Here we summarize PBE calculations in Quantum ESPRESSO of the density of states near the Fermi level and work function for 15 films that contain silicon. All calculations start from structures relaxed with PBEsol.

```
crystal          crystal structure                     film  DOS within 0.2 eV of the Fermi level (states/eV per atom)  work function (eV)
ZrSi(100)                     Pnma                   10.4 Å                                                      0.539               2.685
TiSi(100)                     Pnma                   12.9 Å                                                      0.530               2.929
TiSiGe(110)                   C2/c                    7.6 Å                                                      0.628               3.391
HfPtSi2(010)                Pmc2_1                   20.4 Å                                                      0.536               3.426
VSi2(0001)                  P6_222                   10.6 Å                                                      0.891               4.131
Ni2CuSi3(111)                    –  12 Å, Cu at the surface                                                      0.331               4.163
WSi2(110)                        –   11 Å, W at the surface                                                      0.467               4.300
TiPtSi2(100)                Pmn2_1                    8.1 Å                                                      0.487               4.393
NiSi(001)                        –  11 Å, Ni at the surface                                                      0.387               4.396
TiTaCo2Si2(100)             Pmn2_1                    3.6 Å                                                      0.940               4.457
WMoSi4(100)                      –   8 Å, Si at the surface                                                      0.552               4.476
HfTiSi4(010)                  Amm2                    5.4 Å                                                      0.828               4.502
Cu3Si(100)                       –   7 Å, Cu at the surface                                                      0.261               4.590
WSiGe(100)                    I4mm                    9.8 Å                                                      0.570               4.819
PdSi(100)                     Pnma                   16.6 Å                                                      0.353               4.905
```

- The density of states near the Fermi level and the work function do not show any clear connection across these crystals.
- Crystals that contain titanium, 5 in this table, average 0.683 states/eV per atom in density of states near the Fermi level, while the others average 0.489 states/eV per atom.
- The density of states near the Fermi level is highest for TiTaCo2Si2(100), with 0.940 states/eV per atom, and lowest for Cu3Si(100), with 0.261 states/eV per atom.